### Computed values of surface energy and mean nearest-neighbour distance for films with (100) faces

The table below lists the surface energy and mean nearest-neighbour distance of 11 films with (100) faces, calculated with MACE-MPA-0 in MACE.

```
crystal        crystal structure    film  surface energy (J/m²)  mean nearest-neighbour distance (Å)
SiGeN2O(100)                P2_1  14.4 Å                   1.59                                 1.70
GaAlN2(100)               Pmn2_1   7.9 Å                   1.82                                 1.87
CoNiB2(100)               Pmn2_1   8.9 Å                   2.64                                 1.94
ZrNiSi2(100)              Pmn2_1   9.6 Å                   1.57                                 2.42
Fe3Co2Ni(100)               Cmmm   7.8 Å                   2.30                                 2.43
FeNi4(100)                  C2/m  10.8 Å                   2.65                                 2.44
LiFeAs(100)               P4/nmm   3.7 Å                   1.10                                 2.46
LaNi2As2(100)             P4/nmm   4.2 Å                   0.88                                 2.47
Cd5TeSe4(100)              I-4m2   6.7 Å                   0.26                                 2.66
SrCu2Sb2(100)             P4/nmm   6.9 Å                   0.55                                 2.77
PaSb2(100)                P4/nmm   6.4 Å                   1.04                                 3.07
```

The highest surface energy in the table belongs to FeNi4(100), at 2.65 J/m². The lowest belongs to Cd5TeSe4(100), at 0.26 J/m². There is a general tendency for the mean nearest-neighbour distance to be smaller in crystals whose surface energy is higher. The tendency does not hold for FeNi4(100) and SiGeN2O(100). Although the surface energy of FeNi4(100) is higher (2.65 J/m², compared with 1.59 J/m²), its mean nearest-neighbour distance of 2.44 Å is larger than the 1.70 Å of SiGeN2O(100). Likewise, PaSb2(100) does not follow the tendency when set beside Cd5TeSe4(100). Its surface energy is higher (1.04 J/m² against 0.26 J/m² for Cd5TeSe4(100)), and yet its mean nearest-neighbour distance (3.07 Å) is larger than that of Cd5TeSe4(100) (2.66 Å).